In this example, Quantum ESPRESSO and PBE were used to calculate the band gap and lattice parameter a for 8 crystals with the zinc-blende structure, and the results are collected in the table below.

| crystal | band gap (eV) | a (Å) |
|---|---|---|
| PdSb | 0.0 | 6.02 |
| PdGe | 0.0 | 5.64 |
| RuGe | 0.3 | 5.49 |
| CoSi | 0.0 | 5.09 |
| InN | 0.0 | 5.05 |
| GaN | 1.6 | 4.55 |
| AlN | 3.3 | 4.40 |
| BN | 4.5 | 3.62 |

- Here is a series in which only one element moves down its group: BN 4.5 eV, AlN 3.3 eV, GaN 1.6 eV, InN 0.0 eV. The band gap drops with each step.
- As a general pattern, the lattice parameter a tends to be smaller where the band gap is larger. Some crystals may not follow it.
- Looking closely, RuGe and InN do not fit the pattern. The band gap is 0.3 eV for RuGe and 0.0 eV for InN, while the lattice parameter a is 5.49 Å for RuGe and 5.05 Å for InN, so the lattice parameter a of RuGe is larger.
- If we average separately, the 4 crystals that contain nitrogen reach a mean band gap of 2.4 eV, and the rest reach 0.1 eV.